### Calculated distance to the site's neighbours, substitution energy and change in volume per atom: boron-doped crystals

Let me start with what is in the table: 15 boron-doped crystals and their distance to the site's neighbours, substitution energy and change in volume per atom, each value from a UPET 0.3.1 calculation with PET-OMat-S+D3(BJ).

\begin{tabular}{lrrrrr}
\hline
crystal & crystal structure & defect & mean distance to neighbours (Å) & substitution energy (eV) & change in volume (\%) \\
\hline
SiGe5N8 & Pm & B-doped, cell of 28 atoms & 1.61 & 0.11 & -4.0 \\
ZnSnP2 & I-42d & B-doped, cell of 40 atoms & 2.03 & 0.73 & -3.9 \\
Si2GeO6 & C2 & B-doped, cell of 36 atoms & 1.48 & 3.55 & -3.7 \\
Si2N2O & Cmc2\_1 & B-doped, cell of 30 atoms & 1.56 & 2.04 & -3.0 \\
Si3N4 & P31c & B-doped, cell of 28 atoms & 1.60 & 2.15 & -2.6 \\
MgCu2SiS4 & Pmn2\_1 & B-doped, cell of 32 atoms & 1.94 & 0.90 & -2.3 \\
Si3Ge3N8 & R3 & B-doped, cell of 28 atoms & 1.62 & 2.60 & -2.3 \\
ZrHfSi2O8 & I-4 & B-doped, cell of 24 atoms & 1.52 & 4.08 & -2.1 \\
ZnSi2SnO7 & C2 & B-doped, cell of 33 atoms & 1.48 & 3.73 & -1.9 \\
Na2CO3 & C2/m & B-doped, cell of 48 atoms & 1.37 & -0.91 & 0.5 \\
C & diamond & B-doped, cell of 54 atoms & 1.58 & 1.25 & 0.6 \\
Mg2ZnCdO4 & Pmm2 & B-doped, cell of 32 atoms & 1.89 & 0.28 & 0.6 \\
Si4SnC5 & P3m1 & B-doped, cell of 30 atoms & 1.96 & 1.50 & 1.4 \\
SiO2 & P4\_2/mnm & B-doped, cell of 24 atoms & 1.93 & 5.19 & 1.6 \\
SiCO4 & P2\_1 & B-doped, cell of 24 atoms & 1.48 & -2.57 & 3.5 \\
\hline
\end{tabular}

Here the change in volume per atom doesn't say much about the distance to the site's neighbours, and the two don't line up in any clear way. Nothing in the table has a distance to the site's neighbours above that of B-doped ZnSnP2, 2.03 Å, or below that of B-doped Na2CO3, 1.37 Å.